**Results for crystals that contain silicon, minimum direct gaps**

Below you'll find minimum direct gaps of 18 crystals that contain silicon, as calculated with PBE in GPAW. All calculations start from structures already relaxed with PBEsol. Unlike the other columns, the mean atomic mass follows from the formula alone.

```
crystal,mean atomic mass (u),minimum direct gap (eV)
SiO2 (I-42d),20.03,6.652
SiO2 (Pnma),20.03,5.690
MgSiO3 (C2/m),20.08,4.732
TiSiO4 (P2),23.32,4.053
K2SiF6 (Fm-3m),24.47,7.427
TiSiGeN4 (Pm),29.23,2.380
Sc2Ga2SiO8 (C2/m),29.65,3.291
ZnSiN2 (R3m),30.37,0.736
Ge2SiN4 (P2_1/m),32.77,2.998
SiGe2SnO8 (Cmmm),35.00,1.812
ZrHfSi2O8 (P-4m2),37.82,3.649
HfSi2N4 (P2_1/m),41.53,2.310
LaTaSi2O8 (I-4m2),42.00,3.211
Si12Ge3Sn (Cm),42.10,0.432
SiSn3O8 (P2),42.68,1.756
HfSiO4 (I4_1md),45.10,3.396
Zr2SiPbO8 (I-4m2),45.48,2.262
HfSiGeN4 (Pm),47.89,2.236
```

- Of all entries, K2SiF6 shows the largest minimum direct gap, 7.427 eV, and Si12Ge3Sn the smallest, 0.432 eV.
- Crystals with a larger minimum direct gap mostly have a lower mean atomic mass, though not in every case.
- HfSiO4 goes against this: its minimum direct gap is larger than that of ZnSiN2 (3.396 eV against 0.736 eV), yet its mean atomic mass is higher, 45.10 u against 30.37 u.
- For the 3 entries that contain tin, the mean minimum direct gap comes to 1.333 eV. The remaining crystals average 3.668 eV.